I ran MACE-MPA-0 calculations in MACE for 12 crystals of space group R3m, and the table collects the resulting density and volume per atom. No calculation lies behind the mean atomic mass. The formula fixes it.

\begin{tabular}{lrrr}
\hline
crystal & density (g/cm³) & mean atomic mass (u) & volume per atom (Å³) \\
\hline
HfSi2N4 & 6.6 & 41.5 & 10.48 \\
ScZnAuO4 & 6.8 & 53.0 & 13.04 \\
K2TaNbO6 & 5.5 & 44.8 & 13.41 \\
Co2NiRu2Si10 & 5.2 & 44.0 & 13.92 \\
CoNiRu2Si8 & 5.3 & 45.4 & 14.16 \\
Mg2Zn3S5 & 3.1 & 40.5 & 21.42 \\
Zr2Rh2BiSb & 9.2 & 119.8 & 21.60 \\
Zn3CdS4 & 4.2 & 54.6 & 21.61 \\
Al2Ga3As2P3 & 3.8 & 50.6 & 21.90 \\
RuSnAs2 & 6.5 & 92.4 & 23.64 \\
Si5Pb3 & 5.7 & 95.3 & 27.88 \\
Sb7As & 6.2 & 115.9 & 31.23 \\
\hline
\end{tabular}

Of all the crystals in the table, Sb7As has the largest volume per atom, 31.23 Å³. The smallest volume per atom, 10.48 Å³, belongs to HfSi2N4. The volume per atom and the mean atomic mass largely move in step: the larger the one, the higher the other, as a rule. The tendency does not hold for Mg2Zn3S5 compared with ScZnAuO4. Although the volume per atom of Mg2Zn3S5 is larger (21.42 Å³ against 13.04 Å³), its mean atomic mass, 40.5 u, is lower than the 53.0 u of ScZnAuO4. If I separate the 3 crystals that contain arsenic from the others, their mean volume per atom comes to 25.59 Å³, compared with 17.50 Å³. For Mg2Zn3S5 and Zr2Rh2BiSb, the volumes per atom of 21.42 Å³ and 21.60 Å³ are practically the same, while the mean atomic masses of 40.5 u and 119.8 u differ clearly.